Here we collect 20 crystals of two elements. For each one the table gives the Fermi velocity and mean nearest-neighbour distance, calculated with r2SCAN+rVV10 using VASP.

\begin{tabular}{lrrr}
\hline
crystal & structure & mean Fermi velocity (×10⁵ m/s) & mean nearest-neighbour distance (Å) \\
\hline
PbTe & CsCl type & 5.975 & 3.4240 \\
YTl & CsCl type & 4.359 & 3.2630 \\
LiMg & CsCl type & 9.628 & 2.9594 \\
Li3Hg & Cu3Au type & 8.820 & 2.8968 \\
ZnCd & Fd-3m & 15.965 & 2.8697 \\
HfPt & CsCl type & 6.790 & 2.8603 \\
LuPd3 & Cu3Au type & 4.473 & 2.8568 \\
NbAg & CsCl type & 3.568 & 2.8416 \\
Ti3Cu & Cu3Au type & 1.623 & 2.7932 \\
NiAg3 & Cu3Au type & 5.312 & 2.7880 \\
TaW & Cmmm & 6.580 & 2.7687 \\
TaPd3 & I4/mmm & 5.635 & 2.7503 \\
Ba2N & R-3m & 3.108 & 2.7394 \\
Ti2Pd & I4/mmm & 4.490 & 2.7264 \\
VMo3 & Fm-3m & 6.658 & 2.6885 \\
NiW & P4/mmm & 4.390 & 2.6395 \\
PdSe2 & CdI2 type & 5.357 & 2.5256 \\
ZnCu & Fd-3m & 13.549 & 2.5245 \\
NbO2 & R-3m & 2.900 & 2.0674 \\
AgB & P6\_3/mmc & 6.310 & 2.0359 \\
\hline
\end{tabular}

Sorting by mean nearest-neighbour distance does not bring any clear order into Fermi velocity for this set. The largest mean nearest-neighbour distance in the table belongs to PbTe (3.4240 Å). The smallest mean nearest-neighbour distance belongs to AgB (2.0359 Å).